The band gaps of 8 crystals of space group Pbcn that contain oxygen, calculated at the HSE06@PBE level with GPAW, are listed in the table. Prior to these calculations, all structures were relaxed with r2SCAN. The values of the mean atomic mass are derived from the composition alone and are not results of the calculations.

```
crystal,mean atomic mass (u),band gap (eV)
HfO2,70,6.61
La2O3,65,5.74
In2O3,56,2.40
Y2O3,45,6.17
ZrO2,41,6.28
GeO2,35,3.75
NbAlO4,31,4.75
SiO2,20,7.89
```

No clear relation between band gap and mean atomic mass is apparent in this set. The upper end of the band gap range is occupied by SiO2 (7.89 eV) and the lower end by In2O3 (2.40 eV).